## Density and volume per atom of crystals of space group C2/m

For 13 crystals of space group C2/m we calculated the density and volume per atom with SevenNet-0+D3(BJ) in SevenNet, and the table collects those values. The mean atomic mass is set by the formula alone, and the calculations don't enter into it.

| crystal | density (g/cm³) | mean atomic mass (u) | volume per atom (Å³) |
|---|---|---|---|
| SbBr3 | 4.5 | 90.37 | 33.188 |
| BiSe2 | 7.7 | 122.31 | 26.476 |
| Sb2Te2O | 6.5 | 102.94 | 26.197 |
| ZrHf3Se8 | 7.2 | 104.87 | 24.152 |
| Sn3Se2S4 | 5.0 | 71.37 | 23.650 |
| Mg2ZnCl6 | 2.7 | 36.30 | 22.088 |
| Mo2Se3S | 6.5 | 76.81 | 19.492 |
| HfO2 | 8.0 | 70.16 | 14.537 |
| YIn2Cu3O6 | 5.8 | 50.43 | 14.389 |
| NbGaO4 | 4.9 | 37.77 | 12.813 |
| V4Ag2O11 | 4.7 | 35.03 | 12.310 |
| Mg5ZnO6 | 4.2 | 23.57 | 9.407 |
| Si3GeO8 | 4.8 | 23.74 | 8.291 |

- The volume per atom spans from 8.291 Å³ for Si3GeO8 up to 33.188 Å³ for SbBr3.
- There's a tendency here. Where the volume per atom is larger, the mean atomic mass is usually higher as well.
- Not every crystal fits, though. SbBr3 has a volume per atom of 33.188 Å³ against 24.152 Å³ for ZrHf3Se8, but its mean atomic mass, at 90.37 u, is lower than the 104.87 u of ZrHf3Se8.
- The 7 crystals that contain oxygen have a mean volume per atom of 13.992 Å³, and the rest have one of 24.841 Å³.